Computed volume per atom and density for crystals of space group Fd-3m

The table lists the volume per atom and density of 9 crystals of space group Fd-3m, calculated with PBEsol in Quantum ESPRESSO 7.5.

| crystal | volume per atom (Å³) | density (g/cm³) |
|---|---|---|
| ZnAg | 15.36 | 9.36 |
| Nb2CN | 10.80 | 8.14 |
| AuO2 | 16.11 | 7.86 |
| Zr3ZnCu2 | 16.83 | 7.67 |
| Zr2CN | 12.27 | 7.05 |
| V2C | 10.72 | 5.88 |
| GeO2 | 20.93 | 2.77 |
| CO2 | 10.51 | 2.32 |
| SiO2 | 17.12 | 1.94 |

Of the crystals listed, GeO2 has the largest volume per atom (20.93 Å³) and CO2 the smallest (10.51 Å³). Within this set, knowing the volume per atom of a crystal says little about its density. Density is obtained as the mean atomic mass over the volume per atom. For masses in u and volumes in Å³, the factor 1.6605 converts the result to g/cm³. Averaged over the 4 crystals that contain carbon, the volume per atom is 11.07 Å³, compared with 17.27 Å³ for the rest. A similar volume per atom does not imply a similar density: Zr3ZnCu2 and SiO2 have 16.83 Å³ and 17.12 Å³ in the first, but 7.67 g/cm³ and 1.94 g/cm³ in the second. The volume per atom increases steadily down the group in the series CO2 10.51 Å³, SiO2 17.12 Å³, GeO2 20.93 Å³.